## Table of densities of states near the Fermi level for crystals that contain germanium

The table below lists the densities of states near the Fermi level of 11 crystals that contain germanium, which I calculated with PW91 in FLEUR MaX-R8.1. I took the geometries from a prior relaxation with PBE. Note on the mean atomic mass: it follows from the formula and does not depend on the calculations.

| crystal | structure | DOS within 0.2 eV of the Fermi level (states/eV per atom) | mean atomic mass (u) |
|---|---|---|---|
| KGeAsCl2 | P-6m2 | 1.17 | 51.51 |
| Ge5Sn | I-4m2 | 0.06 | 80.31 |
| GeSn | Fmmm | 0.40 | 95.67 |
| TiTaSiGe | Pmmm | 0.48 | 82.38 |
| Ti4Si3Ge | P2/m | 0.53 | 43.54 |
| TaGe2 | I4/mmm | 0.29 | 108.74 |
| SnGeSiC | P3m1 | 0.07 | 57.86 |
| SiGe | I-4m2 | 0.38 | 50.36 |
| Pt2SiGe | Pmm2 | 0.54 | 122.72 |
| Mn3Ni3Ge2 | Amm2 | 0.93 | 60.77 |
| TiNiSi2Ge2 | F222 | 0.61 | 51.33 |

The density of states near the Fermi level ranges from 0.06 states/eV per atom for Ge5Sn to 1.17 states/eV per atom for KGeAsCl2. The mean atomic mass and the density of states near the Fermi level do not appear to be related in any clear way here. I find a mean density of states near the Fermi level of 0.18 states/eV per atom for the 3 crystals that contain tin, and 0.62 states/eV per atom for the rest.